### Crystals of space group P2/c: calculated lattice parameter b, band gap and lattice parameter c

The following table gives calculated values of lattice parameter b, band gap and lattice parameter c for 7 crystals of space group P2/c. The calculations were carried out in SIESTA at the vdW-DF-cx level.

```json
[
  {"crystal": "SnCl4", "b (Å)": 7.246, "band gap (eV)": 1.97, "c (Å)": 6.191},
  {"crystal": "SnI4", "b (Å)": 8.121, "band gap (eV)": 0.00, "c (Å)": 6.920},
  {"crystal": "TiBr4", "b (Å)": 7.578, "band gap (eV)": 1.66, "c (Å)": 6.239},
  {"crystal": "TiCl4", "b (Å)": 7.222, "band gap (eV)": 2.41, "c (Å)": 5.875},
  {"crystal": "ZrCl4", "b (Å)": 7.392, "band gap (eV)": 3.46, "c (Å)": 6.148},
  {"crystal": "ZnWO4", "b (Å)": 5.738, "band gap (eV)": 2.79, "c (Å)": 4.944},
  {"crystal": "HfCl4", "b (Å)": 7.370, "band gap (eV)": 3.84, "c (Å)": 6.113}
]
```

The band gap spans a range from 0.00 eV for SnI4 up to 3.84 eV for HfCl4. The lattice parameter c and the band gap broadly move in opposite directions, so that crystals whose lattice parameter c is larger usually have a smaller band gap. An exception to the trend appears when ZrCl4 is compared with TiCl4. The lattice parameter c of ZrCl4, 6.148 Å, is larger than that of TiCl4, 5.875 Å, and still its band gap is larger, 3.46 eV against 2.41 eV. In TiCl4 2.41 eV, ZrCl4 3.46 eV, HfCl4 3.84 eV, where only one element changes from one member of its group to the next, the band gap becomes larger step by step. The comparison of SnCl4 with HfCl4 shows that a similar lattice parameter c (6.191 Å and 6.113 Å) can go along with a distinctly different band gap (1.97 eV and 3.84 eV).